Calculated density, maximum zone-centre phonon frequency without LO shift and mean nearest-neighbour distance of crystals of space group R3m

For 11 crystals of space group R3m, we calculated the density, maximum zone-centre phonon frequency without LO shift and mean nearest-neighbour distance with PET-OMat-S, using UPET. The results are collected in the table below. Unlike the other columns, the mean atomic mass is fixed by the formula and was not calculated.

| crystal | density (g/cm³) | max. phonon at Γ, no LO shift (cm⁻¹) | mean nearest-neighbour distance (Å) | mean atomic mass (u) |
|---|---|---|---|---|
| Al2Ga3P5 | 3.3 | 455 | 2.3828 | 41.8 |
| Si3Ge2Sn2C3 | 4.9 | 774 | 2.1087 | 50.3 |
| AlMo2Si2N5 | 6.3 | 810 | 1.9677 | 34.5 |
| CoCu2Pt2 | 14.2 | 255 | 2.6034 | 115.2 |
| GeSnC3 | 5.9 | 1040 | 1.8254 | 45.5 |
| Li4CuAgAs2 | 5.0 | 406 | 2.6084 | 43.6 |
| Zn3PbTe2Se2 | 5.3 | 219 | 2.6118 | 102.1 |
| TiTaVC2 | 8.6 | 660 | 2.1168 | 60.8 |
| Cr3PO7 | 3.8 | 1047 | 1.7533 | 27.2 |
| ZnHgS2 | 5.9 | 306 | 2.4174 | 82.5 |
| Si3Sn5 | 4.7 | 326 | 2.6328 | 84.7 |

Of all entries, Cr3PO7 shows the highest maximum zone-centre phonon frequency without LO shift and Zn3PbTe2Se2 the lowest, at 1047 cm⁻¹ and 219 cm⁻¹ respectively. A larger mean nearest-neighbour distance is mostly accompanied by a lower maximum zone-centre phonon frequency without LO shift in this set, though not in every case. Li4CuAgAs2 runs against this trend. Its mean nearest-neighbour distance is larger than that of ZnHgS2 (2.6084 Å against 2.4174 Å), yet its maximum zone-centre phonon frequency without LO shift is higher (406 cm⁻¹ against 306 cm⁻¹). One more departure from the trend concerns Si3Sn5 and CoCu2Pt2, where the crystal with the larger mean nearest-neighbour distance, Si3Sn5 at 2.6328 Å against 2.6034 Å, does not have the expected maximum zone-centre phonon frequency without LO shift: its value of 326 cm⁻¹ is higher than the 255 cm⁻¹ found for CoCu2Pt2.